Below, 11 crystals that contain tellurium are listed together with their formation energy, density and volume per atom. All values were obtained from calculations with SevenNet-l3i5 in SevenNet 0.13.0.

| crystal | structure | formation energy (eV/atom) | density (g/cm³) | volume per atom (Å³) |
|---|---|---|---|---|
| Mg2TeSe | P4/mmm | -0.961 | 4.454 | 23.787 |
| MgZnCdTe3 | P3m1 | -0.601 | 4.839 | 33.451 |
| Ge3SnTe2S2 | Pm | -0.192 | 5.031 | 27.063 |
| Mg2Mn2Te3Se | P3m1 | -0.504 | 5.199 | 24.765 |
| ZnCu2GeTeSe3 | P1 | -0.320 | 5.485 | 23.826 |
| BaTiTe3 | P6_3/mmc | -1.131 | 6.014 | 31.364 |
| Cu3Te2Se | P-6m2 | -0.054 | 6.062 | 23.959 |
| CdSn2Te3 | P-3m1 | -0.291 | 6.433 | 31.520 |
| InCuTe2 | R-3m | -0.120 | 7.083 | 25.412 |
| ZrTe | WC type | -0.858 | 7.434 | 24.438 |
| Co3Ni3Sn4Te3S | Cm | -0.201 | 7.779 | 18.947 |

No clear relation between the volume per atom and the density is apparent in this table. For mass in u and volume in Å³, density in g/cm³ is calculated as 1.6605 multiplied by the mean atomic mass and divided by the volume per atom. Nearly equal volume per atom (24.765 Å³ for Mg2Mn2Te3Se, 24.438 Å³ for ZrTe) does not imply similar density here, as the values of 5.199 g/cm³ and 7.434 g/cm³ show.